**Calculated density, band gap, lattice parameter c and mean nearest-neighbour distance of crystals of space group P4_2/mnm**

Included here are 6 crystals of space group P4_2/mnm, each with its density, band gap, lattice parameter c and mean nearest-neighbour distance. The calculations were carried out in Quantum ESPRESSO at the PW91 level.

```
crystal	density (g/cm³)	band gap (eV)	c (Å)	mean nearest-neighbour distance (Å)
SiO2	4.136	5.1	2.6913	1.77
GeO2	5.950	1.3	2.9052	1.90
TiO2	4.157	1.9	2.9637	1.96
SnO2	6.644	0.7	3.2378	2.09
HfO2	9.097	4.0	3.2380	2.10
ZnO	5.266	0.8	3.2775	1.96
```

- The values of lattice parameter c span from 2.6913 Å (SiO2) up to 3.2775 Å (ZnO).
- In most cases, the entries with a larger mean nearest-neighbour distance are also those with a larger lattice parameter c.
- One counter-example is SnO2, whose mean nearest-neighbour distance of 2.09 Å is larger than the 1.96 Å of ZnO. Even so, its lattice parameter c is smaller, at 3.2378 Å compared with 3.2775 Å.
- Moving down the group in the series SiO2 2.6913 Å, GeO2 2.9052 Å, SnO2 3.2378 Å, the lattice parameter c goes up with each step.